CP2K was used with PBE+D3 to calculate the minimum direct gaps of 6 crystals of space group P-6m2. The table gives the results. Before these calculations, the structures had been relaxed with PBE+D3(BJ). The mean atomic mass was worked out from the formula. The calculations did not produce it.

| crystal | mean atomic mass (u) | minimum direct gap (eV) |
|---|---|---|
| B4PN3 | 14.5 | 0.286 |
| B4AsN3 | 20.0 | 0.363 |
| AlGa3B4P4N4 | 28.7 | 0.460 |
| Al2SeS | 41.2 | 2.340 |
| GaInS2 | 62.2 | 0.974 |
| GaSe | 74.3 | 0.729 |

The minimum direct gap tends to follow the mean atomic mass. It is mostly larger where the mean atomic mass is higher. GaSe and Al2SeS break the tendency. With 74.3 u, the mean atomic mass of GaSe is higher than the 41.2 u of Al2SeS. Its minimum direct gap, 0.729 eV, is smaller than the 2.340 eV of Al2SeS. The mean minimum direct gap is 0.370 eV for the 3 crystals that contain boron. It is 1.348 eV for the remaining ones.